Mean nearest-neighbour distance and density of crystals that contain oxygen

The table holds 10 crystals that contain oxygen. It lists their mean nearest-neighbour distance and density. SIESTA was used to compute these with vdW-DF-C09.

| crystal | mean nearest-neighbour distance (Å) | density (g/cm³) |
|---|---|---|
| ZnMoO4 (C2/c) | 1.85 | 5.4 |
| LiNbO3 (R-3c) | 1.98 | 4.6 |
| HfCdMoO6 (P312) | 1.99 | 7.1 |
| HfO2 (Pca2_1) | 2.06 | 10.6 |
| ZnIn2O4 (spinel) | 2.08 | 6.6 |
| GeSnO2 (I4mm) | 2.14 | 5.8 |
| ScTaGe2O6 (Fm-3m) | 2.14 | 6.1 |
| SnO2 (fluorite) | 2.23 | 7.4 |
| SrZrO3 (cubic perovskite) | 2.24 | 5.3 |
| BaSrSeO (P4/mmm) | 2.93 | 5.0 |

Of all crystals here, HfO2 has the highest density. Its value is 10.6 g/cm³. The lowest density is that of LiNbO3, at 4.6 g/cm³. There is no clear trend of the density with the mean nearest-neighbour distance in this table. LiNbO3 and HfCdMoO6 have nearly the same mean nearest-neighbour distance, 1.98 Å and 1.99 Å. Their density differs clearly, 4.6 g/cm³ against 7.1 g/cm³.

These results do not tell us whether every crystal here can be made. Some of them exist only on paper.